**Calculated minimum direct gap, effective electron mass, formation energy and mean nearest-neighbour distance for crystals of space group Cm that contain nitrogen**

Calculated minimum direct gap, effective electron mass, formation energy and mean nearest-neighbour distance for 10 crystals of space group Cm that contain nitrogen. Method r2SCAN, program unnamed.

```
crystal	minimum direct gap (eV)	electron mass (mₑ)	formation energy (eV/atom)	mean nearest-neighbour distance (Å)
Y2ScInN4	1.71	0.39	-1.47	2.31
Y2ScGaN4	1.73	0.35	-1.47	2.18
Y2ScAlN4	1.61	0.32	-1.69	2.14
YGa2InN4	1.44	0.14	-0.48	2.09
AlIn7N8	0.45	0.06	-0.26	2.07
Y4AlGaN6	2.39	0.31	-1.46	2.06
GaInN2	0.81	0.09	-0.32	2.00
AlGa7N8	2.64	0.20	-0.77	1.93
Ga3AlN4	2.90	0.22	-0.89	1.92
InBN2	1.20	0.21	-0.03	1.73
```

Range of effective electron mass: from 0.06 mₑ for AlIn7N8 to 0.39 mₑ for Y2ScInN4. Crystals with a higher formation energy mostly have a smaller effective electron mass.

Counterexample: formation energy of InBN2 is higher than that of YGa2InN4 (−0.03 eV/atom, −0.48 eV/atom), yet the effective electron mass of InBN2 is larger (0.21 mₑ, 0.14 mₑ). 3 crystals contain scandium. Their mean effective electron mass is 0.35 mₑ, against 0.18 mₑ for the rest. Down the group, effective electron mass rises at each step: Y2ScAlN4 0.32 mₑ, Y2ScGaN4 0.35 mₑ, Y2ScInN4 0.39 mₑ.